**Crystals that contain germanium: calculated Drude plasma energy, electron–phonon coupling constant and mean nearest-neighbour distance**

For 9 crystals that contain germanium, we calculated the Drude plasma energy, electron–phonon coupling constant and mean nearest-neighbour distance with PBEsol, using the unnamed code. The results are collected in the table below.

| crystal | Drude plasma energy (eV) | electron–phonon coupling λ | mean nearest-neighbour distance (Å) |
|---|---|---|---|
| TaSiGe (I4mm) | 5.7 | 0.274 | 2.71 |
| CaAg2Ge2 (I4/mmm) | 5.5 | 0.285 | 2.66 |
| PtWGe2 (Heusler) | 5.1 | 0.306 | 2.69 |
| CaCu2Ge2 (I4/mmm) | 6.0 | 0.311 | 2.56 |
| SrAg2Ge2 (I4/mmm) | 5.5 | 0.319 | 2.71 |
| YTiGe (P4/nmm) | 2.5 | 0.328 | 2.79 |
| CaSi2Ge2 (P-3m1) | 4.6 | 0.360 | 2.58 |
| LaRh2Ge2 (I4/mmm) | 4.0 | 0.377 | 2.61 |
| TiNbSiGe (Cmm2) | 4.7 | 0.760 | 2.56 |

In general, the electron–phonon coupling constant is smaller where the Drude plasma energy is higher, with some exceptions. TiNbSiGe runs against this trend. Its Drude plasma energy is higher than that of YTiGe (4.7 eV against 2.5 eV), yet its electron–phonon coupling constant is larger (0.760 against 0.328). One more departure from the trend concerns CaCu2Ge2 and CaAg2Ge2, where the crystal with the higher Drude plasma energy, CaCu2Ge2 at 6.0 eV against 5.5 eV, does not have the expected electron–phonon coupling constant: its value of 0.311 is larger than the 0.285 found for CaAg2Ge2.